How crystals with the Heusler structure compare: elastic constant C11, elastic constant C44, density of states near the Fermi level and elastic constant C12

Here are 12 crystals with the Heusler structure with their elastic constant C11, elastic constant C44, density of states near the Fermi level and elastic constant C12. None of these numbers were measured. They come from PBE calculations run in VASP.

```
crystal  C11 (GPa)  C44 (GPa)  DOS within 0.2 eV of the Fermi level (states/eV per atom)  C12 (GPa)
NbWMo2       444.9         92                                                       0.47        153
Al2CoCu      184.8        110                                                       0.53        129
ScInPd2      144.8         60                                                       0.51        106
TiCu2Ag      142.4         79                                                       0.82        119
ScInCu2      126.9         70                                                       0.38         81
MgScAg2       92.9         43                                                       0.73         63
MgCdAg2       77.3         49                                                       0.27         68
CuAg2Sn       74.6         33                                                       0.22         86
LiAg2Sn       67.0         39                                                       0.24         57
LiMg2Ag       61.6         42                                                       0.34         37
Li2MnSn       47.1         53                                                       0.51         36
Li2TlAg       43.0         29                                                       0.32         30
```

The density of states near the Fermi level ranges from 0.22 states/eV per atom for CuAg2Sn up to 0.82 states/eV per atom for TiCu2Ag. There is a clear trend. A higher density of states near the Fermi level tends to come with a higher elastic constant C44. A few crystals may break it. The tendency does not hold for MgScAg2 and NbWMo2. With 0.73 states/eV per atom against 0.47 states/eV per atom, MgScAg2 has the higher density of states near the Fermi level, but with 43 GPa against 92 GPa, its elastic constant C44 is lower. The same happens with TiCu2Ag and Al2CoCu. Of the two, TiCu2Ag has the higher density of states near the Fermi level (0.82 states/eV per atom against 0.53 states/eV per atom). Its elastic constant C44, though, is lower: 79 GPa against 110 GPa.